## Calculated minimum direct gap, effective electron mass and mean nearest-neighbour distance of crystals that contain tellurium

For 9 crystals that contain tellurium, the minimum direct gap, effective electron mass and mean nearest-neighbour distance were calculated with PBEsol, using GPAW 26.7.0. The values are collected below. The mean atomic mass is not a calculated result. It follows directly from the formula.

```
crystal,structure,minimum direct gap (eV),mean atomic mass (u),electron mass (mₑ),mean nearest-neighbour distance (Å)
AlCd2AuTe4,I-42m,0.425,119.9,0.05,2.6893
ZnCd4Te5,Cm,0.738,115.3,0.06,2.7311
Zn2TeSe,P-4m2,0.943,84.3,0.09,2.5026
Mg2ZnHgTe4,Cm,0.937,103.1,0.10,2.7109
LiBiTe2,R-3m,1.017,117.8,0.15,3.0227
Sr2GeTe3,P-3m1,0.929,105.1,0.20,3.1724
Mg6TeSeS4,P3,2.616,40.1,0.23,2.4779
TiTeO4,Cmmm,0.888,39.9,0.38,2.0018
ZrTeO4,Cmmm,1.659,47.1,0.42,2.1069
```

The mean nearest-neighbour distance is largest for Sr2GeTe3 (3.1724 Å) and smallest for TiTeO4 (2.0018 Å). In most cases a crystal whose mean nearest-neighbour distance is larger than another's also has a mean atomic mass that is higher.

Compare Sr2GeTe3 and AlCd2AuTe4: the mean nearest-neighbour distance is 3.1724 Å for Sr2GeTe3 and 2.6893 Å for AlCd2AuTe4, while the mean atomic mass is 105.1 u and 119.9 u. So here the larger mean nearest-neighbour distance goes with the lower mean atomic mass. With a mean nearest-neighbour distance of 2.5026 Å for Zn2TeSe and 2.4779 Å for Mg6TeSeS4, the two are close in mean nearest-neighbour distance. Their mean atomic masses, 84.3 u and 40.1 u, are not.